## Calculated formation energy, Debye temperature and longitudinal speed of sound of crystals that contain calcium

The table lists 10 crystals that contain calcium with their formation energy, Debye temperature and longitudinal speed of sound. We calculate all values with SevenNet-0+D3(BJ) in SevenNet.

| crystal | structure | formation energy (eV/atom) | elastic Debye temperature (K) | longitudinal speed of sound (km/s) |
|---|---|---|---|---|
| SrCaZr2O6 | Cmmm | −3.313 | 581.3 | 7.393 |
| Ca2HfSnO6 | C2/m | −2.959 | 498.8 | 6.461 |
| SrCaHf2O6 | P4/mmm | −3.426 | 492.9 | 6.421 |
| Sr3Ca2O5 | C2/m | −2.968 | 474.8 | 6.116 |
| CaHfTiPbO6 | Pm | −2.919 | 365.1 | 4.972 |
| BaSrCa2F8 | P2/m | −3.928 | 346.6 | 5.186 |
| Ca4SbAsO | I4mm | −1.766 | 288.5 | 4.697 |
| SrCa2Ga3Ge3H3 | R3 | −0.519 | 245.1 | 3.967 |
| Sr2CaGa3Ge3H3 | R3 | −0.530 | 230.0 | 3.733 |
| CaWS4 | I4_1/a | −1.060 | 189.9 | 3.563 |

The Debye temperature ranges from 189.9 K for CaWS4 to 581.3 K for SrCaZr2O6. As a rule, a higher longitudinal speed of sound comes with a higher Debye temperature. The rule is a tendency, not a law. CaHfTiPbO6 has a longitudinal speed of sound of 4.972 km/s and a Debye temperature of 365.1 K. BaSrCa2F8 has a higher longitudinal speed of sound, 5.186 km/s. Its Debye temperature, 346.6 K, is nonetheless lower. This pair goes against the trend. The mean Debye temperature is 450.2 K for the 6 crystals that contain oxygen and 252.9 K for all others.